Calculated substitution energy, distance to the site's neighbours and change in volume per atom of silver-doped crystals

This table covers 8 silver-doped crystals. For each one it gives the substitution energy, distance to the site's neighbours and change in volume per atom. We calculated these with MACE-MPA-0, using MACE.

```
crystal,crystal structure,defect,substitution energy (eV),mean distance to neighbours (Å),change in volume (%)
MgZn5O6,Cm,"Ag-doped, cell of 36 atoms",3.1,2.28,1.593
CoNiSi4,P4/mmm,"Ag-doped, cell of 24 atoms",3.5,2.54,3.764
Ni,fcc,"Ag-doped, cell of 27 atoms",1.2,2.56,2.276
Hf2CuAuSi4,P-4m2,"Ag-doped, cell of 32 atoms",0.8,2.68,1.192
TaWMo2,Heusler,"Ag-doped, cell of 32 atoms",2.0,2.82,0.209
Al,fcc,"Ag-doped, cell of 36 atoms",0.1,2.87,0.132
Pb6Te2SeS3,P2/m,"Ag-doped, cell of 24 atoms",0.8,3.19,0.217
SrYPb6,Fm-3m,"Ag-doped, cell of 32 atoms",0.3,3.43,-1.341
```

The highest substitution energy belongs to Ag-doped CoNiSi4, with 3.5 eV. The lowest substitution energy belongs to Ag-doped Al, with 0.1 eV. Crystals with a larger distance to the site's neighbours mostly have a lower substitution energy. This is a trend, not a strict rule.

Compare Ag-doped CoNiSi4 with Ag-doped MgZn5O6. The distance to the site's neighbours is larger for Ag-doped CoNiSi4 (2.54 Å) than for Ag-doped MgZn5O6 (2.28 Å). But the substitution energy of Ag-doped CoNiSi4 (3.5 eV) is higher than that of Ag-doped MgZn5O6 (3.1 eV). Ag-doped CoNiSi4 and Ag-doped Ni have almost the same distance to the site's neighbours, 2.54 Å and 2.56 Å. But their substitution energy is clearly different: 3.5 eV for Ag-doped CoNiSi4 and 1.2 eV for Ag-doped Ni.